# Crystals of three elements: bulk modulus, band gap and transverse speed of sound

For 6 crystals of three elements, the table gives bulk modulus, band gap and transverse speed of sound as calculated with LDA in CP2K.

| crystal | structure | bulk modulus (GPa) | band gap (eV) | transverse speed of sound (km/s) |
|---|---|---|---|---|
| Mg3Se2S | Imm2 | 52.05 | 2.44 | 2.44 |
| Ca4TeSe3 | Pm-3m | 52.74 | 1.62 | 2.92 |
| Ca2TeSe | P4/mmm | 49.54 | 1.44 | 2.76 |
| Al3GaSb4 | Pm | 56.43 | 0.59 | 2.62 |
| Cd4Te3Se | Amm2 | 47.43 | 0.29 | 1.61 |
| GaInBi2 | P-4m2 | 42.67 | 0.00 | 1.60 |

Of all entries, Al3GaSb4 has the highest bulk modulus (56.43 GPa) and GaInBi2 the lowest (42.67 GPa). As a rule, where the bulk modulus is higher, the transverse speed of sound is higher too. Exceptions exist. For Mg3Se2S, the bulk modulus is 52.05 GPa and the transverse speed of sound 2.44 km/s, for Ca2TeSe they are 49.54 GPa and 2.76 km/s, so the bulk modulus of Mg3Se2S is higher while its transverse speed of sound is lower.